### Elastic constant C44, effective electron mass and density of crystals that contain oxygen

PBE calculations with the unnamed plane-wave code were performed for 6 crystals that contain oxygen, and the resulting elastic constant C44, effective electron mass and density are given in the table.

```
crystal           structure  C44 (GPa)  electron mass (mₑ)  density (g/cm³)
MgBe3O4                P3m1      48.58               0.659              2.9
Li2TaNbO6              P4/m      67.10               0.463              5.5
YAlO3                   R32      68.75               0.479              4.7
Y2ScAlO6                 R3      72.08               2.083              4.6
BaSnO3     cubic perovskite      89.55               0.131              6.9
MgBe3O4               I-42m     140.85               0.465              2.9
```

A broad inverse correlation between density and effective electron mass is observed, with a higher density mostly going together with a smaller effective electron mass. This tendency is not followed by Y2ScAlO6 and MgBe3O4 (I-42m). Although the density of Y2ScAlO6 is higher (4.6 g/cm³ against 2.9 g/cm³), its effective electron mass of 2.083 mₑ is larger than the 0.465 mₑ of MgBe3O4 (I-42m).